### Crystals of space group Amm2, calculated bulk modulus, transverse speed of sound and volume per atom

For 10 crystals of space group Amm2, the bulk modulus, transverse speed of sound and volume per atom were calculated with PET-MAD-S 1.6 using UPET. The results are given below.

| crystal | bulk modulus (GPa) | transverse speed of sound (km/s) | volume per atom (Å³) |
|---|---|---|---|
| Cs4LiAgBi2 | 11.87 | 1.1 | 44.55 |
| VTlF8 | 49.45 | 2.0 | 13.34 |
| Mg3CdSeS3 | 55.93 | 2.5 | 24.18 |
| Mg4H7F | 57.64 | 4.3 | 10.15 |
| Al3In3Sb2AsP3 | 59.24 | 2.7 | 25.93 |
| SrLaAuSi3 | 70.11 | 2.5 | 22.98 |
| Al4As3P | 70.31 | 3.5 | 22.31 |
| Si22SnC | 88.96 | 4.7 | 19.61 |
| TiTaAl4 | 115.60 | 3.7 | 15.73 |
| TiPN3 | 174.48 | 5.0 | 12.89 |

- The bulk modulus is mostly higher where the transverse speed of sound is higher, though not in every case.
- The tendency does not hold for Mg4H7F and SrLaAuSi3. Although Mg4H7F has the higher transverse speed of sound, 4.3 km/s compared with 2.5 km/s, its bulk modulus of 57.64 GPa is lower than the 70.11 GPa of SrLaAuSi3.
- Of the crystals listed, TiPN3 has the highest transverse speed of sound (5.0 km/s) and Cs4LiAgBi2 the lowest transverse speed of sound (1.1 km/s).